# Table of distance to the site's neighbours and substitution energy for indium-doped crystals that contain carbon

The table lists the distance to the site's neighbours and substitution energy of 21 indium-doped crystals that contain carbon, calculated with PET-OMAD-S in UPET 0.3.1.

```
crystal    crystal structure                      defect  mean distance to neighbours (Å)  substitution energy (eV)
TiSi3C4                 P3m1  In-doped, cell of 32 atoms                           2.1240                     3.991
Si7SnC8                F-43m  In-doped, cell of 32 atoms                           2.1548                     3.336
Si4GeC5                  I-4  In-doped, cell of 40 atoms                           2.1573                     2.268
WSiC2                 P6_3mc  In-doped, cell of 32 atoms                           2.1661                     2.613
Si9GeC2                   Cm  In-doped, cell of 24 atoms                           2.1721                     1.544
Si6GeC5                 Pmm2  In-doped, cell of 48 atoms                           2.1824                     2.120
Si8GeC7                   Pm  In-doped, cell of 32 atoms                           2.1869                     1.979
SnGeSiC                  R3m  In-doped, cell of 28 atoms                           2.1872                     1.703
GeSiC2                   R3m  In-doped, cell of 28 atoms                           2.1925                     2.092
Si3GeSnC3               P3m1  In-doped, cell of 32 atoms                           2.2054                     0.617
Si3GeC2                 Pmm2  In-doped, cell of 24 atoms                           2.2879                     0.505
MoC                NiAs type  In-doped, cell of 36 atoms                           2.3082                     4.190
Si3C                     R3m  In-doped, cell of 28 atoms                           2.3150                     0.124
Ge6SnC                  P3m1  In-doped, cell of 32 atoms                           2.3518                    -0.015
GeSn2C                   R3m  In-doped, cell of 28 atoms                           2.3541                    -0.136
Si5Ge5SnC                 Pm  In-doped, cell of 24 atoms                           2.5238                    -0.612
Ge4SnC                  P3m1  In-doped, cell of 24 atoms                           2.5782                     0.023
Cr2AlC              P6_3/mmc  In-doped, cell of 32 atoms                           2.7764                     0.995
Cu3HgC                  R-3m  In-doped, cell of 35 atoms                           2.8024                     0.129
Ti4AlGeC2              P-6m2  In-doped, cell of 32 atoms                           2.9352                     0.872
MgSc6CdC2              Fm-3m  In-doped, cell of 40 atoms                           3.1624                    -1.801
```

Of all entries, In-doped MoC has the highest substitution energy (4.190 eV) and In-doped MgSc6CdC2 the lowest (-1.801 eV). A higher substitution energy is, as a rule, accompanied by a smaller distance to the site's neighbours. The tendency does not hold for In-doped MoC and In-doped Si9GeC2. Although the substitution energy of In-doped MoC, 4.190 eV, is higher than that of In-doped Si9GeC2, 1.544 eV, its distance to the site's neighbours of 2.3082 Å is larger than the 2.1721 Å of In-doped Si9GeC2. The energies listed are for neutral defects. The pure elements serve as the source and sink of exchanged atoms.